Bulk modulus and heat capacity at 300 K, crystals of space group Pm-3m that contain sulfur

Listed below are 14 crystals of space group Pm-3m that contain sulfur. Their bulk modulus and heat capacity at 300 K were calculated in VASP with PBEsol.

\begin{tabular}{lrr}
\hline
crystal & bulk modulus (GPa) & isobaric heat capacity at 300 K (J/(K·mol of atoms)) \\
\hline
Sr4Se3S & 47.16 & 25 \\
LaPb3S4 & 62.11 & 25 \\
La4P3S & 82.68 & 24 \\
Ba3SrS4 & 47.95 & 24 \\
K8SeS3 & 19.38 & 25 \\
Ba4SeS3 & 44.82 & 25 \\
La3YS4 & 92.82 & 24 \\
SrPb3S4 & 58.65 & 25 \\
Sr4TeS3 & 46.63 & 25 \\
Y4PS3 & 101.38 & 23 \\
Y4P3S & 95.94 & 23 \\
La4SeS3 & 86.97 & 24 \\
La4TeS3 & 79.65 & 25 \\
Pb4SeS3 & 57.90 & 26 \\
\hline
\end{tabular}

Y4PS3 has the highest bulk modulus (101.38 GPa), and K8SeS3 has the lowest bulk modulus (19.38 GPa). Crystals with a higher bulk modulus mostly have a lower heat capacity at 300 K.

La4TeS3 and Ba3SrS4 go against this. La4TeS3 has the higher bulk modulus (79.65 GPa against 47.95 GPa) but a higher heat capacity at 300 K (25 J/(K·mol of atoms) against 24 J/(K·mol of atoms)). Likewise, Pb4SeS3 has a higher bulk modulus than K8SeS3 (57.90 GPa against 19.38 GPa) but a higher heat capacity at 300 K (26 J/(K·mol of atoms) against 25 J/(K·mol of atoms)).